Calculated distance to the site's neighbours, change in volume per atom and substitution energy are given for 10 chlorine-doped crystals, using SevenNet-0 as implemented in SevenNet.

| crystal | crystal structure | defect | mean distance to neighbours (Å) | change in volume (%) | substitution energy (eV) |
|---|---|---|---|---|---|
| MgPt5P | P4/mmm | Cl-doped, cell of 28 atoms | 2.59 | 1.377 | 4.89 |
| YTaO4 | P2/c | Cl-doped, cell of 24 atoms | 2.47 | 8.653 | 4.44 |
| Zr3O | P6_322 | Cl-doped, cell of 24 atoms | 2.46 | 2.319 | 4.25 |
| LaTa3O9 | C2/m | Cl-doped, cell of 26 atoms | 2.44 | 3.725 | 2.69 |
| RhO2 | P4_2/mnm | Cl-doped, cell of 24 atoms | 2.26 | 3.932 | 1.62 |
| ZnCdO2 | R3m | Cl-doped, cell of 28 atoms | 2.55 | 3.820 | 1.06 |
| Nb6AlSiC4 | P-6m2 | Cl-doped, cell of 48 atoms | 2.49 | 1.577 | 0.70 |
| InCuSe2 | I-42d | Cl-doped, cell of 32 atoms | 2.94 | 1.377 | -0.11 |
| Li2Se | antifluorite | Cl-doped, cell of 48 atoms | 2.78 | 1.415 | -0.25 |
| Al4SeC2S | I-4 | Cl-doped, cell of 64 atoms | 2.56 | -0.379 | -0.83 |

Where the distance to the site's neighbours is larger, the change in volume per atom is usually smaller. An exception is Cl-doped YTaO4, whose distance to the site's neighbours of 2.47 Å exceeds that of Cl-doped LaTa3O9 (2.44 Å), yet whose change in volume per atom (8.653 %) is larger than that of Cl-doped LaTa3O9 (3.725 %). On average, distance to the site's neighbours is 2.76 Å for the 3 crystals that contain selenium and 2.47 Å for the rest. Only neutral defects are treated, and each energy refers to exchange of atoms with the pure elements.